Listed below are 10 crystals of space group R3m with their volume per atom, density and formation energy, as calculated with PET-OMat-S+D3(BJ) in UPET. The mean atomic mass was not a calculated result. It followed directly from the chemical formula.

```
crystal    volume per atom (Å³)  density (g/cm³)  mean atomic mass (u)  formation energy (eV/atom)
InBiTe3                  31.676            7.408                 141.3                     -0.2357
CdHgAsBr                 31.472            6.171                 117.0                     -0.2330
WSe2                     19.975            9.471                 113.9                     -0.5537
InAlSb2                  31.980            5.002                  96.3                     -0.0264
AlIn3Sb3P                30.897            5.157                  96.0                     -0.0628
In4Se3S                  28.483            5.307                  91.0                     -0.5130
Ga2TeSe                  26.986            5.323                  86.5                     -0.4090
Cd7Se2S5                 26.150            5.013                  78.9                     -0.6403
In4AsP3                  26.294            4.950                  78.4                     -0.1763
Ga2TeS                   25.721            4.827                  74.8                     -0.4451
```

The crystals with the larger volume per atom generally also had the higher formation energy. Compared with AlIn3Sb3P, InBiTe3 had a larger volume per atom, 31.676 Å³ against 30.897 Å³, but a lower formation energy, -0.2357 eV/atom against -0.0628 eV/atom, contrary to the tendency. Another exception was found for In4Se3S and In4AsP3. Although In4Se3S had the larger volume per atom, at 28.483 Å³ compared with 26.294 Å³ for In4AsP3, its formation energy (-0.5130 eV/atom) was lower than that of In4AsP3 (-0.1763 eV/atom). For Cd7Se2S5 the volume per atom came to 26.150 Å³ and for In4AsP3 to 26.294 Å³, almost the same, yet the formation energy was -0.6403 eV/atom for Cd7Se2S5 and -0.1763 eV/atom for In4AsP3. A mean volume per atom of 25.398 Å³ was found for the 4 crystals that contain selenium, compared with 29.673 Å³ for the remainder. InAlSb2 showed the largest volume per atom in the table (31.980 Å³), while the smallest volume per atom, 19.975 Å³, was found for WSe2.